Using VASP and LAK, we obtained the density of states near the Fermi level, volume per atom and lattice parameter c of 8 crystals of space group P-31m, listed in the table that follows. Unlike the calculated values, the mean atomic mass comes from the formula rather than from the calculations.

| crystal | DOS within 0.2 eV of the Fermi level (states/eV per atom) | mean atomic mass (u) | volume per atom (Å³) | c (Å) |
|---|---|---|---|---|
| W2C | 0.55 | 126.6 | 12.6 | 4.751 |
| Ta2C | 0.30 | 124.6 | 14.1 | 4.945 |
| Mo2N | 0.61 | 68.6 | 12.6 | 4.855 |
| Nb2N | 0.38 | 66.6 | 13.9 | 5.033 |
| Ta2N | 0.30 | 125.3 | 13.7 | 4.978 |
| Mo2C | 0.64 | 68.0 | 12.8 | 4.795 |
| Ti2N | 0.74 | 36.6 | 12.6 | 4.801 |
| Nb2C | 0.40 | 65.9 | 14.4 | 4.991 |

As a rule, though not a strict one, the volume per atom increases along with the lattice parameter c. One departure concerns Mo2N and Mo2C. With 4.855 Å, Mo2N has a larger lattice parameter c than Mo2C with 4.795 Å, but its volume per atom is smaller: 12.6 Å³ compared with 12.8 Å³.